Below are transverse speed of sound, formation energy and elastic constant C33 of 8 crystals of space group P-6m2, calculated with r2SCAN using the unnamed code.

```
crystal    transverse speed of sound (km/s)  formation energy (eV/atom)  C33 (GPa)
Cu3Ag3Sn2                             1.867                       0.113      157.5
TiCo6W                                3.640                      -0.007      537.5
VW2N3                                 4.049                      -0.603      795.4
VMo3N4                                4.945                      -0.651      801.0
HfNb2WN4                              3.947                      -1.086      606.0
ZrTaNb2N4                             4.480                      -1.421      644.4
ZrHfNb2N4                             4.218                      -1.557      600.1
Zr2TaNbN4                             4.258                      -1.564      592.3
```

At the top of the range in transverse speed of sound stands VMo3N4 with 4.945 km/s. At the bottom stands Cu3Ag3Sn2 with 1.867 km/s. Crystals with a higher elastic constant C33 mostly have a higher transverse speed of sound as well. VW2N3 and Zr2TaNbN4 go against this: VW2N3 has the higher elastic constant C33 of the two (795.4 GPa against 592.3 GPa), yet its transverse speed of sound is lower, 4.049 km/s against 4.258 km/s.